# Calculated density, effective electron mass and formation energy for crystals that contain fluorine

The density, effective electron mass and formation energy given below were computed for 9 crystals that contain fluorine at the r2SCAN+D3(BJ)-ATM level, with the unnamed plane-wave code used for all runs.

```
crystal                density (g/cm³)  electron mass (mₑ)  formation energy (eV/atom)
Ba2CuO2F (R-3m)                    5.1                 1.1                     -2.5943
Ti3Br5ClF6 (C2)                    3.2                 1.5                     -2.5907
GaInF6 (R-3)                       4.9                 0.5                     -2.8708
Cs2SnF6 (Fm-3m)                    4.4                 0.7                     -3.0212
SbI3F8 (P-1)                       4.1                 3.9                     -1.7875
SbI3ClF7 (P1)                      3.8                 4.1                     -1.6272
InOF (Fddd)                        6.6                 0.3                     -2.3289
SbI3Cl5F3 (P1)                     3.4                 1.8                     -1.0587
ZnH10C10N2F4 (P2_1/c)              1.9                 2.6                     -0.5629
```

A larger effective electron mass mostly goes together with a lower density in this table. An exception is found for SbI3F8 and Ti3Br5ClF6: SbI3F8 has the larger effective electron mass of the two (3.9 mₑ against 1.5 mₑ), yet its density is higher (4.1 g/cm³ against 3.2 g/cm³). This is also observed for SbI3ClF7 and ZnH10C10N2F4. Here, SbI3ClF7 is found to have the larger effective electron mass of the two (4.1 mₑ, against 2.6 mₑ for ZnH10C10N2F4), but a density of 3.8 g/cm³, which is higher than the 1.9 g/cm³ of ZnH10C10N2F4. The lowest density is obtained for ZnH10C10N2F4 (1.9 g/cm³) and the highest density for InOF (6.6 g/cm³).